### A survey of volume per atom, formation energy and birefringence in crystals of three elements

The table summarizes r2SCAN+D4 results from the unnamed code for the volume per atom, formation energy and birefringence of 7 crystals of three elements.

```
crystal           volume per atom (Å³)  formation energy (eV/atom)  birefringence, extraordinary less ordinary index
Rb4Br3Cl (Im-3m)                 33.61                       -2.13                                             0.000
RbPF6 (R-3)                      13.88                       -3.05                                             0.012
K4Br3Cl (Im-3m)                  29.92                       -2.10                                             0.000
Cu8SeO3 (F-43m)                  14.99                       -0.22                                             0.000
LaInO3 (R-3c)                    13.98                       -2.82                                            -0.118
RbAsF6 (R-3)                     14.72                       -2.67                                             0.011
LaAlO3 (R-3c)                    10.83                       -3.68                                            -0.012
```

For these crystals, the birefringence and the volume per atom appear to vary independently of each other. Of the crystals in the table, 3 contain oxygen. Their mean birefringence is -0.043, against 0.006 for the others.